**Crystals that contain potassium compared by band gaps**

The band gaps of 9 crystals that contain potassium were calculated with GPAW at the PBEsol+D3(BJ) level and are collected in the table. The crystal structures had been relaxed beforehand with r2SCAN. The mean atomic mass follows from the formula alone and needs no calculation.

```
crystal,structure,band gap (eV),mean atomic mass (u)
K5NaS3,P-62m,1.4,34.96
KAu3S2,C2/m,1.2,115.69
KIF4,I4/mcm,2.9,40.33
K2GeSnCl6,Pm,3.0,48.22
KZn4As3,P4/mmm,0.0,65.67
KBrF4,I4/mcm,3.2,32.50
K5LiS3,P-62m,1.6,33.18
K2SnI6,P2_1/c,0.9,106.48
KLaSn2O6,P4/mmm,1.5,51.14
```

The band gap ranges from 0.0 eV for KZn4As3 to 3.2 eV for KBrF4. The band gap generally runs against the mean atomic mass: where one is higher, the other is usually smaller. Compare KAu3S2 and KZn4As3: 115.69 u against 65.67 u for the mean atomic mass, but 1.2 eV against 0.0 eV for the band gap, so the band gap of KAu3S2 is larger despite its higher mean atomic mass. K2GeSnCl6 and K5NaS3 go against the tendency too. Although the mean atomic mass of K2GeSnCl6 (48.22 u) is higher than that of K5NaS3 (34.96 u), the band gap of K2GeSnCl6 (3.0 eV) is larger than that of K5NaS3 (1.4 eV).

Calculated with PBEsol+D3(BJ), band gaps generally come out smaller than measured ones.